# Calculated values of surface energy and density of states near the Fermi level for films with (100) faces

I ran PBEsol calculations in VASP for 9 films with (100) faces, and the table gives the surface energy and density of states near the Fermi level that came out of them.

```
crystal          crystal structure   film  surface energy (J/m²)  DOS within 0.2 eV of the Fermi level (states/eV per atom)
FeCo4(100)                    C2/m  3.6 Å                  2.868                                                       1.12
WMoN2(100)                    Imm2  8.5 Å                  2.148                                                       0.56
Al5Cu(100)                    Cmmm  5.9 Å                  1.155                                                       0.43
ZrTaIr2Si2(100)             Pmn2_1  3.9 Å                  2.589                                                       0.68
NiPdGe(100)                 Pmn2_1  5.9 Å                  1.571                                                       0.63
NbCrO4(100)                  I-4m2  5.8 Å                  1.122                                                       0.24
TaVP2(100)                    Imm2  9.6 Å                  2.986                                                       0.67
TiMoSi2Ge2(100)                 C2  6.3 Å                  1.838                                                       0.67
Ta2CN(100)                    Imm2  4.5 Å                  3.243                                                       0.72
```

As a tendency, the surface energy and the density of states near the Fermi level rise together in this table. TaVP2(100) and ZrTaIr2Si2(100) go against this: with 2.986 J/m² against 2.589 J/m², TaVP2(100) has the higher surface energy, while its density of states near the Fermi level (0.67 states/eV per atom) is lower than that of ZrTaIr2Si2(100) (0.68 states/eV per atom). The density of states near the Fermi level ranges from 0.24 states/eV per atom for NbCrO4(100) to 1.12 states/eV per atom for FeCo4(100).